## Calculated band gap and effective electron mass of crystals of three elements

Here are the band gap and effective electron mass I calculated for 7 crystals of three elements, using PW91 as implemented in SIESTA. Before these calculations, the structures were relaxed with LDA. The mean atomic mass in the table is not a result of the calculations but follows directly from the formula.

| crystal | band gap (eV) | electron mass (mₑ) | mean atomic mass (u) |
|---|---|---|---|
| Y3Al5N8 (Cmm2) | 1.105 | 0.413 | 32.1 |
| Y3In5N8 (Cmm2) | 1.179 | 0.170 | 59.6 |
| KAuCl4 (I4/mcm) | 1.223 | 0.757 | 63.0 |
| GaAlP2 (P-4m2) | 1.480 | 0.331 | 39.7 |
| Mg3Zn5O8 (Pm) | 1.782 | 0.246 | 33.0 |
| GaAlN2 (P-4m2) | 3.065 | 0.252 | 31.2 |
| AlGaO3 (R3c) | 4.200 | 0.349 | 28.9 |

I looked for a link between the effective electron mass and the band gap, but within this table there is none that stands out. The effective electron mass ranges from 0.170 mₑ for Y3In5N8 up to 0.757 mₑ for KAuCl4.